Below you'll find density and mean nearest-neighbour distance for 11 crystals of space group Pmmm that contain gold. These are calculated values. I used SIESTA with PBE. The mean atomic mass follows from the formula alone. The calculations don't give it.

```
crystal	density (g/cm³)	mean nearest-neighbour distance (Å)	mean atomic mass (u)
Fe4Co2AgAu	9.99	2.499	80.8
Fe2CoAu	11.32	2.506	91.9
Zn4Cu2AuPt	11.42	2.628	97.6
Zn4Ag2AuPt	11.46	2.725	108.7
Cd3Ni3Au2	11.70	2.755	113.4
Zn4AuPd2Pt	12.12	2.693	108.3
InNiAu2	13.96	2.873	141.9
BaLaAu10	13.99	2.871	187.2
InAu2Pd	14.17	2.923	153.8
FeNiAuPt	14.68	2.669	126.6
AgAu7	17.30	2.928	185.8
```

Of all these crystals, AgAu7 has the largest mean nearest-neighbour distance and Fe4Co2AgAu the smallest. The values are 2.928 Å and 2.499 Å. If you sort by mean nearest-neighbour distance, the mean atomic mass mostly rises along with it. A larger mean nearest-neighbour distance tends to mean a higher mean atomic mass.

FeNiAuPt and Zn4Ag2AuPt are a counterexample. With 2.725 Å against 2.669 Å, Zn4Ag2AuPt has the larger mean nearest-neighbour distance. But its mean atomic mass is lower: 108.7 u, against 126.6 u for FeNiAuPt. The mean nearest-neighbour distance is almost equal for InNiAu2 (2.873 Å) and BaLaAu10 (2.871 Å). The mean atomic mass is not. It is 141.9 u for InNiAu2 and 187.2 u for BaLaAu10.